This table collects calculated values for 6 crystals that contain molybdenum. The properties shown are density, density of states near the Fermi level and Fermi velocity, and every value comes from PW91 calculations in GPAW 26.7.0. PW91 usually gives volumes slightly larger than measured ones, and so densities that are slightly too low.

```
crystal             density (g/cm³)  DOS within 0.2 eV of the Fermi level (states/eV per atom)  mean Fermi velocity (×10⁵ m/s)
MoC (rock salt)               8.610                                                       0.65                             5.7
TaMoC2 (P4/mmm)              11.535                                                       0.48                             6.7
NiMo3 (Cu3Au type)            9.927                                                       0.86                             5.0
NbWMo (P3m1)                 12.479                                                       0.50                             7.7
WMo (Cmmm)                   14.554                                                       0.55                             7.5
MoN (WC type)                 8.989                                                       0.56                             6.1
```

The density and the Fermi velocity tend to go together here. In most cases, a crystal whose density is higher also has a Fermi velocity that is higher, although there can be exceptions. NiMo3 does not follow this pattern. Its density of 9.927 g/cm³ is higher than the 8.610 g/cm³ of MoC, yet its Fermi velocity, 5.0 ×10⁵ m/s, is lower than that of MoC (5.7 ×10⁵ m/s).